Films that contain aluminium: electron affinity and band gap

Computed with RPBE (GPAW): electron affinity and band gap for 15 films that contain aluminium. All structures had been relaxed with PBEsol before these runs.

| crystal | crystal structure | film | electron affinity (eV) | band gap (eV) |
|---|---|---|---|---|
| AlGa2AsP2(11-20) | P3m1 | 5.9 Å | 4.8 | 0.4 |
| AlInCu2O4(010) | C2/m | 6.1 Å | 4.0 | 0.5 |
| ScAlIn2N4(11-20) | – | 7 Å, Al at the surface | 3.9 | 1.5 |
| AlFeF5(100) | Immm | 7.2 Å | 3.7 | 0.2 |
| AlGa2Sb3(010) | Imm2 | 13.0 Å | 3.7 | 0.6 |
| GaAlP2(11-20) | R3m | 3.9 Å | 3.7 | 2.1 |
| Al5Ga3In2N10(11-20) | – | 8 Å, In at the surface | 3.6 | 1.4 |
| AlGa2Sb2P(11-20) | P3m1 | 4.2 Å | 3.6 | 1.5 |
| AlAs(11-20) | wurtzite | 4.0 Å | 3.4 | 2.1 |
| GaAlN2(11-20) | – | 8 Å, Ga at the surface | 3.4 | 2.2 |
| Al3BiAs2(100) | I-4m2 | 4.2 Å | 3.2 | 1.1 |
| Al3InO6(100) | – | 12 Å, In at the surface | 3.1 | 3.2 |
| Al5Ga3B2N10(11-20) | – | 8 Å, B at the surface | 2.9 | 2.3 |
| AlN(11-20) | P6_3/mmc | 13.2 Å | 2.3 | 2.1 |
| Al2O3(0001) | R-3c | 13.0 Å | 1.5 | 4.8 |

The largest electron affinity belongs to AlGa2AsP2(11-20) (4.8 eV) and the smallest to Al2O3(0001) (1.5 eV). Crystals with a larger band gap mostly have a smaller electron affinity. Compare GaAlP2(11-20) and Al3BiAs2(100): the band gap of GaAlP2(11-20) is larger (2.1 eV against 1.1 eV), while its electron affinity is larger (3.7 eV against 3.2 eV).